## Table of calculated maximum zone-centre phonon frequency without LO shift, electronic permittivity, density and volume per atom: crystals of space group Fddd

For 6 crystals of space group Fddd, the maximum zone-centre phonon frequency without LO shift, electronic permittivity, density and volume per atom were calculated with r2SCAN using the unnamed code, and the results are given in the table.

\begin{tabular}{lrrrr}
\hline
crystal & max. phonon at Γ, no LO shift (cm⁻¹) & electronic relative permittivity & density (g/cm³) & volume per atom (Å³) \\
\hline
K2Na2GeSe4 & 288.1 & 4.00 & 3.087 & 30.64 \\
K2Au2GeSe4 & 283.7 & 5.64 & 5.562 & 28.55 \\
K2Ag2GeSe4 & 283.5 & 5.62 & 4.481 & 28.10 \\
K2Li2GeSe4 & 403.8 & 4.63 & 3.315 & 26.75 \\
Na2SO4 & 1149.8 & 2.19 & 2.699 & 12.48 \\
Li2SO4 & 1166.7 & 2.43 & 2.603 & 10.02 \\
\hline
\end{tabular}

Crystals with a higher density tend to have a higher electronic permittivity as well. An exception to this tendency is provided by Na2SO4 and Li2SO4: Na2SO4 has the higher density of the two (2.699 g/cm³ against 2.603 g/cm³), yet its electronic permittivity (2.19) is lower than that of Li2SO4 (2.43).